Using PET-MAD-S 1.6 in UPET 0.3.1, the density and Poisson's ratio were calculated for 10 crystals that contain tantalum, and these values make up the table below.

| crystal | structure | density (g/cm³) | Poisson's ratio |
|---|---|---|---|
| Ta2NbRu4W | P4mm | 13.9 | 0.40 |
| TaN | wurtzite | 12.6 | 0.35 |
| TaRu3 | Cu3Au type | 13.8 | 0.35 |
| TaCu5 | P6_322 | 10.9 | 0.34 |
| TaNbN | P31m | 11.9 | 0.31 |
| Ta6NbC7 | R-3m | 13.5 | 0.27 |
| TaNbTeC | Imm2 | 10.4 | 0.24 |
| TaWMo2As4 | Pmm2 | 10.8 | 0.24 |
| TaNb2P3 | Cm | 8.0 | 0.23 |
| TaNbN2 | Imm2 | 11.6 | 0.19 |

Crystals with a higher density tend to have a higher Poisson's ratio as well, although this is a general tendency and not a strict rule. When TaNbN2 and TaNbTeC are compared, the tendency is reversed: TaNbN2 has the higher density, 11.6 g/cm³ against 10.4 g/cm³, yet its Poisson's ratio is lower, 0.19 against 0.24. Likewise, when Ta6NbC7 is compared with TaCu5, the density is higher for Ta6NbC7 (13.5 g/cm³ rather than 10.9 g/cm³), and yet its Poisson's ratio is lower (0.27 rather than 0.34). The two ends of the range of density are Ta2NbRu4W, with the highest density of 13.9 g/cm³, and TaNb2P3, with the lowest density of 8.0 g/cm³.

Calculations like these do not establish whether all of the crystals can be made in practice, and some of them exist only on paper.